The table lists the band gap and mean nearest-neighbour distance of 10 crystals that contain antimony, calculated with PBE in VASP 6.6.1. The mean atomic mass is not a computed result. It follows from the chemical formula. PBE usually underestimates band gaps relative to measurement.

| crystal | band gap (eV) | mean atomic mass (u) | mean nearest-neighbour distance (Å) |
|---|---|---|---|
| La2Au3Sb (Pmm2) | 0.00 | 165 | 2.9327 |
| In5BiSb4 (R3m) | 0.00 | 127 | 2.8820 |
| La2MoSbTe2 (P-4m2) | 0.00 | 125 | 3.0994 |
| VWSb2 (P-3m1) | 0.00 | 120 | 2.7561 |
| Sb2Te2Se (P2_1/m) | 0.26 | 116 | 2.8916 |
| YGaSb2 (P3m1) | 0.18 | 101 | 2.7869 |
| AlGa5InSb7 (R3m) | 0.00 | 96 | 2.7014 |
| Al2In2SbAs3 (Fmm2) | 0.28 | 79 | 2.5694 |
| GaPb2SbO6 (P4/mmm) | 0.45 | 70 | 2.1332 |
| FeSbO4 (I-4m2) | 1.40 | 40 | 2.0013 |

A larger band gap generally goes with a lower mean atomic mass. An exception is Sb2Te2Se. With a larger band gap than AlGa5InSb7 (0.26 eV and 0.00 eV), it has the higher mean atomic mass (116 u and 96 u).